### Maximum atomic spin moment, volume per atom, degree of spin polarisation near the Fermi level and formation energy of selected crystals of four elements

For 6 crystals of four elements we give the maximum atomic spin moment, volume per atom, degree of spin polarisation near the Fermi level and formation energy. All values were computed with LDA using VASP 6.6.1.

| crystal | structure | max. spin moment of an atom (μB) | volume per atom (Å³) | degree of spin polarisation (%) | formation energy (eV/atom) |
|---|---|---|---|---|---|
| Fe2CoNiB2 | Fmm2 | 1.04 | 8.2 | 39.37 | -0.3529 |
| TaNbCrC3 | P3m1 | 1.27 | 10.0 | 38.55 | -0.3519 |
| TaNbCrC3 | I4mm | 1.49 | 10.2 | 24.55 | -0.3207 |
| Mn6ZnAuN2 | P4/mmm | 2.78 | 10.5 | 7.95 | -0.3133 |
| TiMnIn2O6 | P-6m2 | 3.12 | 11.4 | 16.35 | -2.2460 |
| Fe3CoNiPd | P4mm | 2.69 | 11.4 | 64.92 | 0.1171 |

Crystals with a larger volume per atom mostly have a larger maximum atomic spin moment as well. The tendency does not hold for Fe3CoNiPd and Mn6ZnAuN2. Although Fe3CoNiPd has the larger volume per atom of the two (11.4 Å³, 10.5 Å³), its maximum atomic spin moment of 2.69 μB is smaller than the 2.78 μB of Mn6ZnAuN2. With LDA, volumes generally come out a little too small, so the densities are slightly too high.